# Results table: density and longitudinal speed of sound of crystals of two elements

For 10 crystals of two elements, the density and longitudinal speed of sound were calculated in CP2K at the PBE+D3(BJ) level and are listed below.

| crystal | structure | density (g/cm³) | longitudinal speed of sound (km/s) |
|---|---|---|---|
| AlP | wurtzite | 2.4 | 7.949 |
| AlP | rock salt | 3.1 | 7.756 |
| AlAs | wurtzite | 3.7 | 5.816 |
| CdS | zinc blende | 4.7 | 4.114 |
| AgS | zinc blende | 5.2 | 3.665 |
| InSb | wurtzite | 5.6 | 3.469 |
| Ge3Pb | P3m1 | 6.4 | 3.437 |
| InN | wurtzite | 6.7 | 5.407 |
| InBi | zinc blende | 6.9 | 2.774 |
| CdSe | rock salt | 7.0 | 4.013 |

Of all entries, CdSe has the highest density at 7.0 g/cm³, while AlP (wurtzite) has the lowest at 2.4 g/cm³. Crystals with a higher longitudinal speed of sound mostly have a lower density, though not in every case. One exception: InN has the higher longitudinal speed of sound (5.407 km/s against 3.665 km/s for AgS), yet its density (6.7 g/cm³) is higher than that of AgS (5.2 g/cm³). The same break in the pattern appears for CdSe and Ge3Pb. CdSe's longitudinal speed of sound is higher, at 4.013 km/s against 3.437 km/s, whereas CdSe's density is higher, at 7.0 g/cm³ against 6.4 g/cm³. Mean density: 3.1 g/cm³ for the 3 crystals that contain aluminium, 6.1 g/cm³ for all others.